**Films with (001) faces: mean nearest-neighbour distance and surface energy**

Here are the mean nearest-neighbour distance and surface energy for 12 films with (001) faces. All values were calculated with MEAM, using LAMMPS.

| crystal | crystal structure | film | mean nearest-neighbour distance (Å) | surface energy (J/m²) |
|---|---|---|---|---|
| Co(001) | Fd-3m | 7.6 Å | 2.3392 | 2.1 |
| AlCo(001) | P2_13 | 11.4 Å | 2.3408 | 1.7 |
| Fe2Co3(001) | I4/mmm | 21.3 Å | 2.4467 | 2.7 |
| Fe(001) | bcc | 15.6 Å | 2.4756 | 2.5 |
| Fe3Ni2(001) | Immm | 19.7 Å | 2.4759 | 2.2 |
| Ni4Pd(001) | C2/m | 5.3 Å | 2.5129 | 2.0 |
| CoCu2(001) | I4/mmm | 22.0 Å | 2.5225 | 1.4 |
| Al2Ni(001) | Immm | 4.0 Å | 2.5824 | 1.1 |
| Ti2Pd3(001) | Cmcm | 6.8 Å | 2.6739 | 2.2 |
| Rh(001) | fcc | 7.7 Å | 2.6870 | 2.9 |
| MgAl4(001) | C2/m | 6.2 Å | 2.6968 | 0.8 |
| Pt(001) | fcc | 17.9 Å | 2.7560 | 2.3 |

Pt(001) has the largest mean nearest-neighbour distance in the table, 2.7560 Å, and Co(001) the smallest, 2.3392 Å. In this table, the mean nearest-neighbour distance and the surface energy are not related in any clear way. With mean nearest-neighbour distances of 2.6870 Å and 2.6968 Å, Rh(001) and MgAl4(001) hardly differ in this respect. In surface energy, though, they are clearly apart: 2.9 J/m² for Rh(001) and 0.8 J/m² for MgAl4(001).